**Densities of states near the Fermi level of crystals of three elements, calculated values**

This brief covers 12 crystals of three elements. Their densities of states near the Fermi level, as listed in the table, were calculated with r2SCAN in VASP 6.6.1. The crystal structures had been relaxed beforehand with PBE+D3(BJ). The mean atomic mass is not a calculated result but follows directly from the chemical formula.

| crystal | structure | DOS within 0.2 eV of the Fermi level (states/eV per atom) | mean atomic mass (u) |
|---|---|---|---|
| NbSeS | P-3m1 | 0.8 | 68 |
| WAsI | P-6m2 | 0.8 | 129 |
| ReSeS | P6_3mc | 0.7 | 99 |
| NbPtSe4 | C2/m | 0.6 | 101 |
| WPI | P-6m2 | 0.6 | 114 |
| AsHSe3 | R-3 | 0.5 | 63 |
| SnSeS | P-3m1 | 0.4 | 77 |
| TaBiSe4 | Cm | 0.3 | 118 |
| TaSbSe4 | Cm | 0.3 | 103 |
| HfSiTe | P4/nmm | 0.2 | 111 |
| Sb4As3I3 | Cm | 0.1 | 109 |
| PtSnSe4 | P-3m1 | 0.1 | 105 |

No clear relation between mean atomic mass and density of states near the Fermi level is evident in this table.